Values of distance to the site's neighbours and change in volume per atom were calculated for 11 point defects in crystals that contain lead using PET-OMat-S+D3(BJ) in UPET and are tabulated here.

| crystal | crystal structure | defect | mean distance to neighbours (Å) | change in volume (%) |
|---|---|---|---|---|
| TaAlPb2O6 | Pmm2 | 16.7% F | 2.050 | 3.0 |
| PbTiO3 | P4mm | Pt-doped, cell of 30 atoms | 2.453 | 1.5 |
| TiSnPb2O6 | R3m | Bi-doped, cell of 30 atoms | 2.265 | 0.6 |
| ZrTi2Pb3O9 | Pm | Nb-doped, cell of 30 atoms | 1.990 | 0.4 |
| HfTiPb2O6 | P4mm | Al-doped, cell of 40 atoms | 1.822 | 0.1 |
| SiPbAs2 | R3m | In-doped, −1.5% biaxial strain in the (0001) plane, cell of 28 atoms | 2.702 | -0.5 |
| PbI2 | P6_3mc | Bi-doped, cell of 24 atoms | 3.130 | -0.7 |
| ZnPbSeS | P3m1 | Bi-doped, cell of 32 atoms | 2.792 | -0.8 |
| SnPb3O6 | R-3 | 8.33% In | 2.194 | -1.0 |
| Si5PbC6 | P3m1 | B-doped, cell of 36 atoms | 1.775 | -1.7 |
| SnPbI4 | R-3m | 6.25% Te | 3.100 | -2.1 |

The change in volume per atom and the distance to the site's neighbours show no clear relation in this table. Across the table, Bi-doped PbI2 is at the top end of the distance to the site's neighbours range with 3.130 Å, and B-doped Si5PbC6 is at the bottom end with 1.775 Å.